**Work function and net spin moment per atom for a set of films with (110) faces that contain silver**

PBEsol calculations in GPAW give the work function and net spin moment per atom of the 11 films with (110) faces that contain silver listed here.

| crystal | crystal structure | film | work function (eV) | net moment per atom (μB) |
|---|---|---|---|---|
| Co4AgPd(110) | – | 7 Å, Ag at the surface | 4.76 | 1.240 |
| Co2Ag(110) | I4/mmm | 9.4 Å | 4.71 | 1.124 |
| CoAg(110) | P4/nmm | 7.7 Å | 4.56 | 0.859 |
| Ti2ZnAg(110) | P4/mmm | 4.0 Å | 4.04 | 0.528 |
| TiAlAg2(110) | – | 8 Å, Ti at the surface | 4.27 | 0.310 |
| TiAg2Au(110) | P4/mmm | 9.5 Å | 4.56 | 0.300 |
| NiAg(110) | CsCl type | 4.2 Å | 4.78 | 0.251 |
| Ni2AgAu(110) | – | 8 Å, Au at the surface | 5.25 | 0.190 |
| Ni2CuAg(110) | – | 8 Å, Cu at the surface | 4.89 | 0.181 |
| LiNi2Ag(110) | – | 8 Å, Li at the surface | 3.42 | 0.168 |
| Al2CoAg(110) | P4mm | 6.8 Å | 4.62 | 0.000 |

The net spin moment per atom does not follow the work function in any clear way here. For the 4 crystals that contain cobalt, the mean net spin moment per atom is 0.806 μB. For the rest it is 0.275 μB.